## Crystals of three elements: calculated Debye temperature and formation energy

For 8 crystals of three elements, the table reports Debye temperature and formation energy as obtained from calculations with PET-OMat-S. These calculations were carried out in UPET.

| crystal | structure | elastic Debye temperature (K) | formation energy (eV/atom) |
|---|---|---|---|
| Ti3TaMn4 | Fmmm | 393.8 | −0.2970 |
| Mo6SiGe | F4_132 | 475.6 | −0.2462 |
| Ta2SiGe | Pmc2_1 | 313.9 | −0.2218 |
| Ga2Cu2Pt | R3m | 212.4 | −0.1184 |
| Co3NiH4 | Pm-3m | 567.5 | 0.0188 |
| Fe2Co7Pt | P3m1 | 336.3 | 0.0515 |
| CoNiCu | I4mm | 436.4 | 0.0598 |
| Li2ZrTi | Imma | 275.6 | 0.1017 |

Across the table, the Debye temperature is highest for Co3NiH4 and lowest for Ga2Cu2Pt. The two values are 567.5 K and 212.4 K. The table shows no clear relation between the Debye temperature and the formation energy. The mean Debye temperature is 446.7 K over the 3 crystals that contain cobalt. Over all other crystals it is 334.3 K.